# The electron affinity, ionisation energy and band gap of films that contain oxygen

Here we compare 15 films that contain oxygen by their electron affinity, ionisation energy and band gap. The values are not measured but calculated, with HSE06 in the unnamed plane-wave code.

\begin{tabular}{lrrrrr}
\hline
crystal & crystal structure & film & electron affinity (eV) & ionisation energy (eV) & band gap (eV) \\
\hline
LaNbO4(101) & I4\_1/a & 9.7 Å & 0.90 & 6.29 & 5.39 \\
Li2O(311) & antifluorite & 5.5 Å & 1.10 & 4.53 & 3.44 \\
BeO(101) & P4\_2/mnm & 9.3 Å & 1.21 & 8.37 & 7.16 \\
CuScO2(11-20) & R-3m & 6.4 Å & 1.53 & 5.11 & 3.58 \\
Sr3SiO(001) & Pnma & 10.6 Å & 1.53 & 1.99 & 0.46 \\
HfO2(101) & P4\_2/nmc & 5.8 Å & 1.72 & 7.56 & 5.85 \\
Ba2Sn3O8(110) & C2/m & 5.7 Å & 2.24 & 5.81 & 3.57 \\
SrNiO3(10-10) & P6\_3mc & 18.5 Å & 2.31 & 5.46 & 3.16 \\
Ti3Pb2O8(110) & C2/m & 16.0 Å & 2.46 & 5.99 & 3.53 \\
Bi2SO2(100) & Pnnm & 7.6 Å & 2.94 & 5.43 & 2.49 \\
AlAgO2(10-10) & P6\_3/mmc & 10.0 Å & 3.39 & 5.87 & 2.49 \\
Ga2O3(100) & Pbcn & 11.0 Å & 3.47 & 7.51 & 4.04 \\
Mn2As2O7(110) & C2/m & 5.2 Å & 3.83 & 7.52 & 3.69 \\
Pb3O4(100) & Pbam & 17.0 Å & 4.35 & 6.56 & 2.21 \\
CoAs2O6(10-11) & P-31m & 9.1 Å & 4.64 & 8.34 & 3.70 \\
\hline
\end{tabular}

Looking down the column for band gap, we find the largest value for BeO(101) (7.16 eV) and the smallest for Sr3SiO(001) (0.46 eV). By and large, ionisation energy and band gap rise together in this table, with a higher ionisation energy usually meaning a larger band gap. The tendency has exceptions. One is Pb3O4(100), which has a higher ionisation energy than CuScO2(11-20) (6.56 eV against 5.11 eV) but a band gap of 2.21 eV, smaller than the 3.58 eV of CuScO2(11-20). The ionisation energy of BeO(101) (8.37 eV) is close to that of CoAs2O6(10-11) (8.34 eV). Their band gap, however, differs clearly: 7.16 eV against 3.70 eV.